### Longitudinal speed of sound and mean nearest-neighbour distance of crystals that contain boron

The table lists the longitudinal speed of sound and mean nearest-neighbour distance of 11 crystals that contain boron, calculated with PET-MAD-S 1.6 in UPET.

```
crystal           longitudinal speed of sound (km/s)  mean nearest-neighbour distance (Å)
VB2 (P6/mmm)                                    10.4                                1.909
AlB6P7 (R3m)                                    10.3                                1.990
ZrAlB4 (Pmmm)                                    8.3                                1.998
AlB3AsP3 (P3m1)                                  8.5                                2.034
ThLaW2B8 (Amm2)                                  6.6                                2.047
B4SbAs2P (R3m)                                   7.5                                2.052
LaWB4 (Cmmm)                                     6.7                                2.060
InB3P4 (P-43m)                                   7.8                                2.103
GaBAsP (P3m1)                                    6.4                                2.155
In4B3P7 (R3m)                                    5.6                                2.201
Nb5MoB3C3 (P3m1)                                 7.6                                2.227
```

In general, where the mean nearest-neighbour distance is larger, the longitudinal speed of sound is lower. One exception is InB3P4 compared with ThLaW2B8. Its mean nearest-neighbour distance is larger (2.103 Å against 2.047 Å), while its longitudinal speed of sound is higher (7.8 km/s against 6.6 km/s). The 3 crystals that contain aluminium have a mean longitudinal speed of sound of 9.0 km/s, the others 7.3 km/s.